Calculated density of states near the Fermi level and substitution energy across point defects in crystals that contain tungsten

Using PBEsol in VASP 6.6.1, we calculated the density of states near the Fermi level and substitution energy of 9 point defects in crystals that contain tungsten, and the results are listed below.

\begin{tabular}{lrrrr}
\hline
crystal & crystal structure & defect & DOS within 0.4 eV of the Fermi level (states/eV per atom) & substitution energy (eV) \\
\hline
TaWSi4 & Cmmm & Ti-doped, cell of 36 atoms & 0.26 & -0.2 \\
HfWN2 & P-6m2 & Mo-doped, cell of 36 atoms & 0.20 & -0.1 \\
WN & wurtzite & P-doped, cell of 36 atoms & 0.54 & 0.1 \\
CoWP & Pnma & Re-doped, cell of 24 atoms & 0.63 & 0.3 \\
TiW & Cmmm & Sc-doped, cell of 32 atoms & 1.24 & 0.9 \\
W5Si6Ge4 & Cm & Sb-doped, cell of 30 atoms & 0.20 & 1.6 \\
WB2 & P6\_3/mmc & O-doped, cell of 48 atoms & 0.31 & 3.9 \\
ReWO6 & Pmma & N-doped, cell of 32 atoms & 0.14 & 4.1 \\
TaWN2 & Pmm2 & Sb-doped, cell of 32 atoms & 0.33 & 5.2 \\
\hline
\end{tabular}

Knowing the density of states near the Fermi level of a crystal in this set tells you little about its substitution energy.

Defects are treated as neutral, with energies taken relative to the pure elements as the source and sink of atoms.